**Crystals that contain cobalt: density of states near the Fermi level, maximum atomic spin moment and degree of spin polarisation near the Fermi level**

For 12 crystals that contain cobalt, the table gives density of states near the Fermi level, maximum atomic spin moment and degree of spin polarisation near the Fermi level as calculated with PBE in CP2K. The mean atomic mass follows directly from each formula. These results say nothing about whether every crystal listed can be made. Some of them exist only on paper.

| crystal | structure | DOS within 0.2 eV of the Fermi level (states/eV per atom) | mean atomic mass (u) | max. spin moment of an atom (μB) | degree of spin polarisation (%) |
|---|---|---|---|---|---|
| Mn2CoCuSb2 | R3m | 0.29 | 79.31 | 4.37 | 93 |
| Fe3Co | P4/mmm | 0.48 | 56.62 | 2.69 | 20 |
| MnCo | CsCl type | 0.82 | 56.94 | 3.08 | 83 |
| Co2PtGe | Heusler | 1.11 | 96.39 | 1.38 | 58 |
| CsLiCoF4 | P4/mmm | 0.66 | 39.25 | 2.78 | 100 |
| CsCoCl3 | P6_3/mmc | 0.70 | 59.64 | 2.55 | 100 |
| Co3PbC | Pm-3m | 0.67 | 79.20 | 0.86 | 27 |
| Co6WMo | P4/mmm | 0.61 | 79.17 | 0.36 | 18 |
| Co3Ag | Cu3Au type | 1.08 | 71.17 | 1.84 | 74 |
| Co5Ru | P2/m | 1.28 | 65.96 | 1.78 | 50 |
| Co2Ag | CdI2 type | 0.64 | 75.25 | 1.77 | 53 |
| SrCoSO | Cmcm | 0.36 | 48.65 | 2.46 | 83 |

In most cases, the crystals with the larger maximum atomic spin moment also have the higher degree of spin polarisation near the Fermi level. Fe3Co and Co2PtGe run against this: Fe3Co has the larger maximum atomic spin moment (2.69 μB against 1.38 μB), yet its degree of spin polarisation near the Fermi level is lower (20 % against 58 %). MnCo and CsCoCl3 also run against the tendency, since the maximum atomic spin moment is larger for MnCo (3.08 μB against 2.55 μB) but the degree of spin polarisation near the Fermi level of MnCo (83 %) is lower than that of CsCoCl3 (100 %).